This table brings together 7 crystals with the cubic perovskite structure that contain fluorine and reports their density, Debye temperature and elastic constant C12, which we compute with PBEsol in VASP.

```
crystal  density (g/cm³)  elastic Debye temperature (K)  C12 (GPa)
CsMnF3             5.156                            328      50.40
CsMoF3             6.056                            272      59.13
KNiF3              4.016                            459      48.41
CsSnF3             4.904                            231      26.49
CsHgF3             6.754                            202      39.10
NaMgF3             2.924                            572      35.10
NaCdF3             3.836                            289      32.24
```

The Debye temperature and the density mostly move in opposite directions in this table. One exception involves CsMnF3 and CsSnF3. Although CsMnF3 has the higher Debye temperature, with 328 K against 231 K, its density of 5.156 g/cm³ is higher than that of CsSnF3, 4.904 g/cm³.

The 4 crystals that contain caesium have a mean density of 5.717 g/cm³, the others one of 3.592 g/cm³. The density ranges from 2.924 g/cm³ for NaMgF3 to 6.754 g/cm³ for CsHgF3.